Below are the mean nearest-neighbour distance, maximum zone-centre phonon frequency without LO shift and elastic constant C33 of 9 crystals that contain scandium. The calculations used MACE-MPA-0 as implemented in MACE.

\begin{tabular}{lrrr}
\hline
crystal & mean nearest-neighbour distance (Å) & max. phonon at Γ, no LO shift (cm⁻¹) & C33 (GPa) \\
\hline
YScN2 (P4/mmm) & 2.3646 & 517.73 & 368.5 \\
Sc6InN7 (R-3m) & 2.2588 & 622.77 & 360.3 \\
ScTaCd2O6 (P4/mmm) & 2.1187 & 760.73 & 299.6 \\
ScFeO3 (R32) & 2.0402 & 596.05 & 238.7 \\
Sc2ZnO4 (R3m) & 2.0513 & 608.05 & 220.6 \\
LaSc2InO6 (R3) & 2.1403 & 586.13 & 171.8 \\
Sc10Si3Ge3 (P-62m) & 2.7597 & 297.46 & 131.7 \\
Sc2TlP3 (P-6m2) & 2.6970 & 297.33 & 119.1 \\
ScAgPBr (R3m) & 2.6181 & 279.16 & 15.9 \\
\hline
\end{tabular}

Crystals with a higher elastic constant C33 mostly have a higher maximum zone-centre phonon frequency without LO shift as well. YScN2 and Sc2ZnO4 go against this tendency. YScN2 has the higher elastic constant C33 (368.5 GPa against 220.6 GPa), yet its maximum zone-centre phonon frequency without LO shift is lower: 517.73 cm⁻¹ against 608.05 cm⁻¹. YScN2 has the highest elastic constant C33 in the table, 368.5 GPa, and ScAgPBr has the lowest elastic constant C33, 15.9 GPa. Keep in mind that such calculations do not show whether a crystal can be made. Some of the crystals listed exist only on paper.